# The volume per atom and minimum direct gap of crystals that contain germanium

This table gives calculated values of the volume per atom and minimum direct gap for 13 crystals that contain germanium, with every calculation done in VASP at the r2SCAN-L level.

<table>
<tr><th>crystal</th><th>structure</th><th>volume per atom (Å³)</th><th>minimum direct gap (eV)</th></tr>
<tr><td>Ti2SiGeO8</td><td>I-4m2</td><td>10.159</td><td>2.8</td></tr>
<tr><td>Si3GeO8</td><td>Cmmm</td><td>8.220</td><td>4.2</td></tr>
<tr><td>InAgGeSe4</td><td>I-4</td><td>26.904</td><td>1.2</td></tr>
<tr><td>CdGeP2</td><td>I-42d</td><td>22.701</td><td>1.0</td></tr>
<tr><td>GeO2</td><td>rutile</td><td>9.467</td><td>1.8</td></tr>
<tr><td>GeN2</td><td>Pa-3</td><td>8.665</td><td>3.0</td></tr>
<tr><td>GePbP2</td><td>I-42d</td><td>23.897</td><td>0.3</td></tr>
<tr><td>GeSe2</td><td>P4_12_12</td><td>27.894</td><td>1.6</td></tr>
<tr><td>SiGe</td><td>P-3m1</td><td>21.329</td><td>0.9</td></tr>
<tr><td>GeSe2</td><td>C222_1</td><td>30.794</td><td>1.3</td></tr>
<tr><td>GeTe2</td><td>P4_12_12</td><td>34.764</td><td>1.0</td></tr>
<tr><td>SiGeSn2O8</td><td>I-4m2</td><td>11.125</td><td>2.0</td></tr>
<tr><td>ZrPtGe</td><td>half-Heusler</td><td>19.799</td><td>1.9</td></tr>
</table>

The volume per atom and the minimum direct gap appear to be inversely linked, since a larger volume per atom generally comes with a smaller minimum direct gap in this set. GeSe2 (P4_12_12) does not follow this trend, however: its volume per atom is larger than that of SiGe (27.894 Å³ against 21.329 Å³), yet its minimum direct gap, 1.6 eV, is larger than the 0.9 eV of SiGe. The mean minimum direct gap of the other crystals is 1.4 eV, while the 4 that contain oxygen reach a mean of 2.7 eV.